# Maximum atomic spin moment and gap between filled and empty levels of point defects in crystals that contain boron

The values in the table were obtained from rev-vdW-DF2 calculations in VASP and cover the maximum atomic spin moment and gap between filled and empty levels of 9 point defects in crystals that contain boron.

```
crystal   crystal structure                                                                      defect  max. spin moment of an atom (μB)  gap between filled and empty levels (eV)
AlBN2                    Cm                                                 B vacancy, cell of 31 atoms                             0.613                                      0.00
Al2GaBN4                 Pm                                                Ga vacancy, cell of 31 atoms                             0.449                                      0.00
ScB7N8                   Cm                                   N vacancy (site 4 of 8), cell of 47 atoms                             0.384                                      0.53
InB5N6                   Cm                                                                     16.7% C                             0.318                                      0.00
BPS4                   I222  P-on-S antisite, +2.4% biaxial strain in the (001) plane, cell of 36 atoms                             0.311                                      0.47
AlB3N4                   Pm                                                  Hg-doped, cell of 32 atoms                             0.280                                      0.22
GaBS2                 P-6m2                                                 B vacancy, cell of 31 atoms                             0.217                                      0.00
BN                    P-6m2                                   N vacancy (site 1 of 2), cell of 35 atoms                             0.090                                      0.00
BP                    P-6m2                                                   C-doped, cell of 36 atoms                             0.034                                      0.00
```

No clear connection between the gap between filled and empty levels and the maximum atomic spin moment was found in this set. In this set, the maximum atomic spin moment was largest for the B vacancy in AlBN2, with 0.613 μB, and smallest for C-doped BP, with 0.034 μB. We compared the 3 crystals that contain aluminium with the rest: their mean maximum atomic spin moment was 0.447 μB, compared with 0.226 μB for the others.